Comparing band gap and shear modulus in crystals of three elements

We calculated the band gap and shear modulus of 9 crystals of three elements with HSE06+D3, using VASP. The results are shown in the table below.

```
crystal  structure  band gap (eV)  shear modulus (GPa)
Al2TeSe       P3m1           1.83                   13
Zr2Se3S      P-3m1           1.11                   19
ScSiSe3      P-31m           2.01                   15
ZrSeS         P2/m           1.15                   19
ScSiS3       P-31m           1.99                   16
TeCO           R3m           3.98                    3
Al2SeS          Cm           2.29                   12
AsNF2       Cmc2_1           4.98                    7
CSO            R3m           6.19                    3
```

As a rule, crystals with a higher shear modulus have a smaller band gap, though the rule does not hold in every case. ScSiSe3 does not follow this pattern. Its shear modulus of 15 GPa is higher than the 13 GPa of Al2TeSe, yet its band gap, 2.01 eV, is larger than that of Al2TeSe (1.83 eV). It helps to compare groups. Among the 5 crystals that contain selenium, the shear modulus averages 16 GPa, whereas the remaining crystals average 7 GPa.